We collect here the mean nearest-neighbour distance and energy above the bulk of 11 sheets that contain tin. Each value was computed with PET-MAD-S 1.6+D3(BJ) using UPET.

```
crystal	form	mean nearest-neighbour distance (Å)	energy above the bulk (J/m²)
SnSe2	single layer	2.712	0.299
PtSnSe2S2	3 layers	2.480	0.352
TiSn2S6	single layer	2.501	0.339
ZrSnSe3S	2 layers	2.645	0.328
Sn3SeS5	2 layers	2.580	0.314
SnSeS	2 layers	2.622	0.312
PtSnS4	3 layers	2.425	0.398
Pt2SnS6	2 layers	2.411	0.378
GeSn3Se8	2 layers	2.643	0.329
Sn4SeS7	2 layers	2.577	0.315
Ge2SnSe3S3	2 layers	2.497	0.339
```

- At 0.398 J/m², the energy above the bulk of PtSnS4 is the highest in the set. At 0.299 J/m², that of SnSe2 is the lowest.
- Crystals with a higher energy above the bulk tend to have a smaller mean nearest-neighbour distance.
- A counterexample is found in ZrSnSe3S and Sn3SeS5. With 0.328 J/m² against 0.314 J/m², ZrSnSe3S has the higher energy above the bulk. With 2.645 Å against 2.580 Å, its mean nearest-neighbour distance is still larger than that of Sn3SeS5.